For 13 crystals that contain magnesium I ran MACE-MPA-0 calculations in MACE. The table gives the resulting formation energy, mean nearest-neighbour distance and maximum zone-centre phonon frequency without LO shift.

```json
[
  {"crystal": "MgCr4Te8", "structure": "R-3m", "formation energy (eV/atom)": -0.2964, "mean nearest-neighbour distance (Å)": 2.74, "max. phonon at Γ, no LO shift (cm⁻¹)": 216},
  {"crystal": "MgTi3", "structure": "Cu3Au type", "formation energy (eV/atom)": 0.1602, "mean nearest-neighbour distance (Å)": 2.94, "max. phonon at Γ, no LO shift (cm⁻¹)": 269},
  {"crystal": "CaMg4Ta", "structure": "P-6m2", "formation energy (eV/atom)": 0.2578, "mean nearest-neighbour distance (Å)": 2.90, "max. phonon at Γ, no LO shift (cm⁻¹)": 318},
  {"crystal": "LiMg2InS4", "structure": "I-42m", "formation energy (eV/atom)": -1.1887, "mean nearest-neighbour distance (Å)": 2.46, "max. phonon at Γ, no LO shift (cm⁻¹)": 349},
  {"crystal": "MgVPBr", "structure": "Pmm2", "formation energy (eV/atom)": -0.3575, "mean nearest-neighbour distance (Å)": 2.48, "max. phonon at Γ, no LO shift (cm⁻¹)": 370},
  {"crystal": "MgNb2S4", "structure": "Pnnm", "formation energy (eV/atom)": -1.2641, "mean nearest-neighbour distance (Å)": 2.49, "max. phonon at Γ, no LO shift (cm⁻¹)": 395},
  {"crystal": "MgZnCu2O4", "structure": "Pmmm", "formation energy (eV/atom)": -1.3497, "mean nearest-neighbour distance (Å)": 2.12, "max. phonon at Γ, no LO shift (cm⁻¹)": 458},
  {"crystal": "Mg3Sn2O5", "structure": "Immm", "formation energy (eV/atom)": -2.1567, "mean nearest-neighbour distance (Å)": 2.09, "max. phonon at Γ, no LO shift (cm⁻¹)": 520},
  {"crystal": "Mg3ZnO4", "structure": "R-3m", "formation energy (eV/atom)": -2.4840, "mean nearest-neighbour distance (Å)": 2.13, "max. phonon at Γ, no LO shift (cm⁻¹)": 579},
  {"crystal": "MgGeAsN", "structure": "P3m1", "formation energy (eV/atom)": -0.4044, "mean nearest-neighbour distance (Å)": 2.07, "max. phonon at Γ, no LO shift (cm⁻¹)": 639},
  {"crystal": "Mg4TiSiO8", "structure": "F-43m", "formation energy (eV/atom)": -2.9494, "mean nearest-neighbour distance (Å)": 1.85, "max. phonon at Γ, no LO shift (cm⁻¹)": 783},
  {"crystal": "Mg2SiSn2O8", "structure": "C2/m", "formation energy (eV/atom)": -2.2241, "mean nearest-neighbour distance (Å)": 1.93, "max. phonon at Γ, no LO shift (cm⁻¹)": 796},
  {"crystal": "MgTiO3", "structure": "I4/mcm", "formation energy (eV/atom)": -2.8469, "mean nearest-neighbour distance (Å)": 2.00, "max. phonon at Γ, no LO shift (cm⁻¹)": 883}
]
```

The formation energy ranges from -2.9494 eV/atom for Mg4TiSiO8 to 0.2578 eV/atom for CaMg4Ta. A higher maximum zone-centre phonon frequency without LO shift tends to go with a lower formation energy, though not in every case.

Compare MgGeAsN and MgZnCu2O4. The maximum zone-centre phonon frequency without LO shift of MgGeAsN is higher (639 cm⁻¹ against 458 cm⁻¹), but its formation energy, -0.4044 eV/atom, is higher than that of MgZnCu2O4, -1.3497 eV/atom. Averaged over the 6 crystals that contain oxygen, the formation energy is -2.3351 eV/atom. For the others it is -0.4419 eV/atom.